Using the unnamed code with r2SCAN, we calculated the longitudinal speed of sound and Fermi velocity of 7 crystals of space group P3m1, and the results are collected in the table.

| crystal | longitudinal speed of sound (km/s) | mean Fermi velocity (×10⁵ m/s) |
|---|---|---|
| Al2CuAg | 4.96 | 8.72 |
| ZrMoN | 6.86 | 5.72 |
| HfNbN | 5.96 | 4.05 |
| NbVC | 7.23 | 2.62 |
| AlRh | 5.78 | 5.13 |
| Al2CuAu | 4.28 | 8.90 |
| HfMoN | 5.90 | 5.83 |

NbVC has the highest longitudinal speed of sound in the table, at 7.23 km/s, and Al2CuAu the lowest, at 4.28 km/s. As a rule, though not always, the entries with a higher Fermi velocity show a lower longitudinal speed of sound. For ZrMoN (Fermi velocity 5.72 ×10⁵ m/s, longitudinal speed of sound 6.86 km/s) and HfNbN (Fermi velocity 4.05 ×10⁵ m/s, longitudinal speed of sound 5.96 km/s), the tendency fails: the higher Fermi velocity belongs to ZrMoN, yet its longitudinal speed of sound is higher. The 3 crystals that contain aluminium have a mean longitudinal speed of sound of 5.01 km/s, the others one of 6.49 km/s.